**Substitution energy, maximum gap near the Fermi level and distance to the site's neighbours in point defects in crystals that contain indium**

The following table contains calculated substitution energy, maximum gap near the Fermi level and distance to the site's neighbours for 9 point defects in crystals that contain indium. The calculations used PBEsol as implemented in VASP 6.6.1.

| crystal | crystal structure | defect | substitution energy (eV) | max. gap near the Fermi level (eV) | mean distance to neighbours (Å) |
|---|---|---|---|---|---|
| LiInO2 | R-3m | As-doped, cell of 28 atoms | 5.70 | 1.06 | 2.609 |
| GaIn3P4 | Amm2 | As-doped, +2.25% biaxial strain in the (001) plane, cell of 32 atoms | -0.05 | 0.37 | 2.584 |
| AlIn2As3 | I-4m2 | P-doped, cell of 30 atoms | -0.09 | 0.31 | 2.484 |
| AlGa2In2P5 | R3m | Ti-doped, cell of 30 atoms | -0.18 | 0.45 | 2.384 |
| ScInN2 | R-3m | O-doped, cell of 28 atoms | -1.79 | 1.96 | 2.338 |
| YSc2InN4 | I4/mmm | C-doped, cell of 32 atoms | 3.66 | 0.26 | 2.331 |
| Ga2InN3 | P6_3mc | Mg-doped, cell of 36 atoms | 0.75 | 0.73 | 2.091 |
| InAlN2 | R3m | Sn-doped, cell of 28 atoms | 0.66 | 0.78 | 2.071 |
| Zn2Al3InO8 | Cm | Ti-doped, cell of 28 atoms | 1.35 | 2.15 | 1.919 |

No clear relation between the distance to the site's neighbours and the substitution energy is apparent in the table. Although their distance to the site's neighbours is almost equal, 2.338 Å for O-doped ScInN2 and 2.331 Å for C-doped YSc2InN4, the two differ clearly in substitution energy: -1.79 eV against 3.66 eV.